**Results for crystals of space group I4/mmm that contain zinc: mean nearest-neighbour distance and transverse speed of sound**

The 8 crystals of space group I4/mmm that contain zinc in the table below were calculated with PET-OMAD-S in UPET, and for each we give the mean nearest-neighbour distance and transverse speed of sound.

```
crystal     mean nearest-neighbour distance (Å)  transverse speed of sound (km/s)
BaZn2Si2                                 2.6668                             2.876
Zn2Pd3                                   2.5767                             2.180
ZnPb3Se2S2                               2.7442                             1.708
Sr2ZnN2                                  2.0979                             2.773
ScZn2                                    2.7012                             2.709
SrZn2Ag2                                 2.7167                             1.476
ZnSn4Te5                                 2.9878                             1.768
Ca2ZnH6                                  1.9640                             3.477
```

The mean nearest-neighbour distance and the transverse speed of sound largely run against each other here: a larger mean nearest-neighbour distance usually comes with a lower transverse speed of sound. One departure concerns ZnSn4Te5 and SrZn2Ag2. With 2.9878 Å, ZnSn4Te5 has a larger mean nearest-neighbour distance than SrZn2Ag2 with 2.7167 Å, but its transverse speed of sound is higher: 1.768 km/s compared with 1.476 km/s. At the top end of the mean nearest-neighbour distance values sits ZnSn4Te5 with 2.9878 Å. At the bottom end is Ca2ZnH6 with 1.9640 Å. ScZn2 and SrZn2Ag2 have almost the same mean nearest-neighbour distance (2.7012 Å and 2.7167 Å) but a clearly different transverse speed of sound: 2.709 km/s against 1.476 km/s.